# Crystals of space group P4/nmm: calculated density of states near the Fermi level and mean nearest-neighbour distance

For 15 crystals of space group P4/nmm, the density of states near the Fermi level and mean nearest-neighbour distance were calculated with r2SCAN in GPAW 26.7.0. The results are given in the following table. Unlike the other columns, the mean atomic mass derives from the chemical formula alone.

| crystal | DOS within 0.2 eV of the Fermi level (states/eV per atom) | mean atomic mass (u) | mean nearest-neighbour distance (Å) |
|---|---|---|---|
| InBi | 0.22 | 161.90 | 3.08 |
| RuW | 1.08 | 142.45 | 2.70 |
| NaHgSb | 0.20 | 115.11 | 3.06 |
| RuWN | 0.69 | 99.64 | 2.30 |
| LaRh2As2 | 0.65 | 98.91 | 2.64 |
| ZrWN | 0.88 | 96.36 | 2.22 |
| TiCd | 0.55 | 80.14 | 2.86 |
| VPdGe | 0.90 | 76.66 | 2.58 |
| ZrCuGe2 | 0.40 | 75.01 | 2.60 |
| HgHF | 0.15 | 73.53 | 2.26 |
| LaFeAsO | 0.52 | 71.42 | 2.34 |
| BaNiS2 | 0.40 | 65.04 | 2.52 |
| Be2CdGe2 | 0.20 | 55.14 | 2.47 |
| NbSiC | 0.44 | 44.33 | 1.97 |
| TiSi | 0.92 | 37.98 | 2.70 |

The density of states near the Fermi level ranges from 0.15 states/eV per atom for HgHF to 1.08 states/eV per atom for RuW. Comparing density of states near the Fermi level with mean atomic mass across the table does not reveal a consistent trend.